The minimum direct gap and effective electron mass in the following table are calculated values. They were obtained with r2SCAN in the unnamed plane-wave code for 9 crystals of space group Cm that contain oxygen. The structures used here come from an earlier relaxation with PBE, not with the method of the present calculations.

```
crystal    minimum direct gap (eV)  electron mass (mₑ)
GaInO3                       1.743                0.21
MgZnO2                       2.371                0.29
In2SiGeO7                    2.861                0.31
Ga2SiGeO7                    3.154                0.33
ZnSiO3                       1.298                0.35
HfGe2SnO8                    3.104                0.35
Al2SiGeO7                    4.169                0.45
Y2TaAsO8                     3.710                1.43
Y2TaNO8                      0.640                1.73
```

In this table, the effective electron mass and the minimum direct gap show no clear relation.